### A look at minimum direct gap, density and effective hole mass in crystals that contain barium

For 6 crystals that contain barium, we calculated the minimum direct gap, density and effective hole mass. The calculations used r2SCAN and were carried out in the unnamed code. The calculations did not produce the mean atomic mass. It follows from the formula of each crystal.

```
crystal,structure,minimum direct gap (eV),density (g/cm³),mean atomic mass (u),hole mass (mₑ)
BaHfAl2O6,R32,3.823,7.15,46.6,1.064
Ba3ZnP2O,P4/mmm,0.829,4.21,79.3,0.384
BaTi2PbO6,Pmm2,2.422,6.97,53.6,0.642
BaTiAl2O6,R32,1.972,5.16,33.5,1.019
BaZrAl2O6,R32,3.551,5.79,37.9,1.052
BaCaTi2O6,Pmm2,2.781,4.99,36.9,1.270
```

There is a clear tendency here. The minimum direct gap is usually larger when the effective hole mass is larger. BaTiAl2O6 and BaTi2PbO6 go against this tendency. BaTiAl2O6 has the larger effective hole mass, 1.019 mₑ against 0.642 mₑ. Yet its minimum direct gap is smaller, 1.972 eV against 2.422 eV. The minimum direct gap is largest for BaHfAl2O6 (3.823 eV) and smallest for Ba3ZnP2O (0.829 eV).